# Crystals that contain silicon: basal-plane product of resistivity and mean free path, transverse speed of sound, basal-plane Drude plasma energy and elastic constant C44

In this section I turn to 9 crystals that contain silicon. Their basal-plane product of resistivity and mean free path, transverse speed of sound, basal-plane Drude plasma energy and elastic constant C44, as listed below, come from calculations with PBEsol that I carried out in VASP 6.6.1.

| crystal | structure | basal-plane product of resistivity and mean free path (×10⁻¹⁶ Ω m²) | transverse speed of sound (km/s) | basal-plane Drude plasma energy (eV) | C44 (GPa) |
|---|---|---|---|---|---|
| BaAlSi | P-6m2 | 16.20 | 3.14 | 3.87 | 38 |
| LaSi2 | I4_1/amd | 12.34 | 2.76 | 5.30 | 46 |
| CoNiSi2 | P4/mmm | 8.17 | 2.58 | 5.55 | 72 |
| Co2RuSi3 | P4/mmm | 7.89 | 3.30 | 5.38 | 74 |
| Ru3Si2 | P-3m1 | 5.61 | 2.86 | 6.63 | 76 |
| HfNbSi2 | R-3m | 11.91 | 2.72 | 4.40 | 113 |
| TaSiGe | P4/nmm | 12.31 | 3.43 | 5.90 | 144 |
| Ta2Si3Ge | P4mm | 12.01 | 3.80 | 5.88 | 187 |
| TaSi2 | I4/mmm | 11.80 | 4.04 | 6.00 | 196 |

The transverse speed of sound ranges from 2.58 km/s for CoNiSi2 to 4.04 km/s for TaSi2. On the whole, crystals with a higher elastic constant C44 also have a higher transverse speed of sound, although the rule is not without exceptions. I note an exception in HfNbSi2 and BaAlSi. Although HfNbSi2 has a higher elastic constant C44 (113 GPa) than BaAlSi (38 GPa), its transverse speed of sound of 2.72 km/s is lower than the 3.14 km/s found for BaAlSi.